Maximum atomic spin moment, density of states near the Fermi level and work function of films with (110) faces

Each row is one of 12 films with (110) faces. The columns give maximum atomic spin moment, density of states near the Fermi level and work function. Every value was calculated with LDA, using SIESTA. All crystal structures come from an earlier relaxation with PBEsol.

```
crystal             crystal structure                     film  max. spin moment of an atom (μB)  DOS within 0.2 eV of the Fermi level (states/eV per atom)  work function (eV)
Ni(110)                           fcc                   11.0 Å                             0.722                                                       1.89               4.374
Ni3Pd(110)                       Pmmm                    4.1 Å                             0.738                                                       2.04               5.377
Co2NiMo2(110)                  I4/mmm                    5.5 Å                             1.243                                                       1.51               4.561
AlFe(110)                   CsCl type                    8.3 Å                             1.796                                                       1.02               4.617
CoNi2Pt3(110)                  P4/mmm                    3.8 Å                             1.984                                                       1.61               5.589
FeCoB(110)                       Fmmm                    5.3 Å                             2.797                                                       0.96               4.592
Mn5Al3Co10Sn2(110)                  –  10 Å, Sn at the surface                             2.851                                                       0.92               4.643
FeCoNi2(110)                     P4mm                    6.9 Å                             2.912                                                       1.26               4.591
MnFeCo2(110)                     P4mm                    5.1 Å                             3.608                                                       1.60               4.680
MnFe3NiPt(110)                   P4mm                    3.6 Å                             3.669                                                       1.22               4.648
MnFeNiPd(110)                    Pmm2                    4.3 Å                             3.768                                                       0.94               4.761
MnNiSb(110)              half-Heusler                    4.1 Å                             3.916                                                       0.62               4.402
```

The density of states near the Fermi level and the maximum atomic spin moment tend to move in opposite directions. Crystals with a higher density of states near the Fermi level mostly have a smaller maximum atomic spin moment. The trend fails for MnFeCo2(110) and AlFe(110). By density of states near the Fermi level, MnFeCo2(110) is ahead: 1.60 states/eV per atom against 1.02 states/eV per atom. By maximum atomic spin moment, the result is larger for MnFeCo2(110): 3.608 μB against 1.796 μB. Of the crystals listed, 5 contain manganese. On average, their maximum atomic spin moment is 3.562 μB. For the others it is 1.742 μB. By density of states near the Fermi level, CoNi2Pt3(110) and MnFeCo2(110) are almost equal, at 1.61 states/eV per atom and 1.60 states/eV per atom. By maximum atomic spin moment, they are not, at 1.984 μB and 3.608 μB. The largest maximum atomic spin moment belongs to MnNiSb(110), at 3.916 μB. The smallest belongs to Ni(110), at 0.722 μB.